Here we list 9 crystals of the CsCl type together with their maximum zone-centre phonon frequency without LO shift, lattice parameter a and density. The values are results of MACE-MPA-0 calculations that we run in MACE 0.3.16. The formula gives the mean atomic mass, so no calculation enters it.

```
crystal,mean atomic mass (u),"max. phonon at Γ, no LO shift (cm⁻¹)",a (Å),density (g/cm³)
KI,83.00,69.82,4.349,3.4
RbI,106.18,55.72,4.484,3.9
CsI,129.91,52.64,4.677,4.2
ScAg,76.41,141.86,3.445,6.2
AlAg,67.43,154.71,3.233,6.6
MnNi,56.82,222.43,2.934,7.5
VCo,54.94,172.91,2.885,7.6
GdCd,134.83,102.40,3.787,8.2
ZnAg,86.62,140.51,3.181,8.9
```

CsI shows the largest lattice parameter a in the table, at 4.677 Å, while VCo has the smallest, at 2.885 Å. The table shows a tendency for maximum zone-centre phonon frequency without LO shift to fall where lattice parameter a rises. The tendency does not hold for ScAg and ZnAg. With 3.445 Å against 3.181 Å, ScAg has the larger lattice parameter a, yet its maximum zone-centre phonon frequency without LO shift (141.86 cm⁻¹) is higher than that of ZnAg (140.51 cm⁻¹). Along KI 4.349 Å, RbI 4.484 Å, CsI 4.677 Å, where one element moves down its group, the lattice parameter a rises step by step.